Quantum ESPRESSO 7.5 calculations with PBEsol gave the formation energy, volume per atom and density of the 7 crystals of space group Im-3m that contain platinum tabulated below.

| crystal | formation energy (eV/atom) | volume per atom (Å³) | density (g/cm³) |
|---|---|---|---|
| Li4Pt | -0.152 | 19.2 | 3.85 |
| Al4Ni3Pt | -0.709 | 12.5 | 7.96 |
| Al3Ni4Pt | -0.564 | 12.0 | 8.80 |
| Ag4Pt | 0.517 | 21.4 | 9.71 |
| Tl4Pt | 0.138 | 28.1 | 11.97 |
| Zr4Pt7Ge6 | -0.771 | 16.6 | 12.78 |
| Hg4Pt | -0.138 | 24.1 | 13.74 |

The volume per atom ranges from 12.0 Å³ for Al3Ni4Pt to 28.1 Å³ for Tl4Pt. Formation energy and volume per atom tend to rise together: a higher formation energy mostly means a larger volume per atom. Al3Ni4Pt and Zr4Pt7Ge6 run against the tendency. Al3Ni4Pt has the higher formation energy, -0.564 eV/atom against -0.771 eV/atom, yet the smaller volume per atom, 12.0 Å³ against 16.6 Å³.